We compute the volume per atom and density of 12 crystals of space group Pm-3n with r2SCAN, using VASP, and collect the results in the table. We derive the mean atomic mass from the formula, not from the calculations.

| crystal | volume per atom (Å³) | density (g/cm³) | mean atomic mass (u) |
|---|---|---|---|
| P | 14.57 | 3.53 | 31 |
| Rb | 95.67 | 1.48 | 85 |
| Se | 20.89 | 6.28 | 79 |
| Al | 16.25 | 2.76 | 27 |
| Cr | 11.49 | 7.51 | 52 |
| Na | 37.16 | 1.03 | 23 |
| W | 16.18 | 18.87 | 184 |
| HfAs3 | 18.58 | 9.01 | 101 |
| Ba | 66.88 | 3.41 | 137 |
| Ge | 19.37 | 6.23 | 73 |
| Os | 14.56 | 21.70 | 190 |
| VGe3 | 15.79 | 7.07 | 67 |

Of all entries, Rb has the largest volume per atom, at 95.67 Å³, and Cr has the smallest, at 11.49 Å³. Where the density is higher, the volume per atom is usually smaller. HfAs3 and P run against this tendency: HfAs3 has the higher density of the two (9.01 g/cm³ against 3.53 g/cm³), yet its volume per atom, 18.58 Å³, is larger than that of P, 14.57 Å³. HfAs3 has more volume per atom than P, yet it is denser. Its atoms weigh 101 u on average, compared with 31 u for P, and this accounts for the difference. Another exception involves Se and Al. Although the density of Se is higher (6.28 g/cm³ against 2.76 g/cm³), the volume per atom of Se is larger than that of Al (20.89 Å³ against 16.25 Å³). With a mean atomic mass of 79 u against 27 u, the atoms of Se are heavier than those of Al. This outweighs the larger volume per atom of Se and makes it the denser crystal.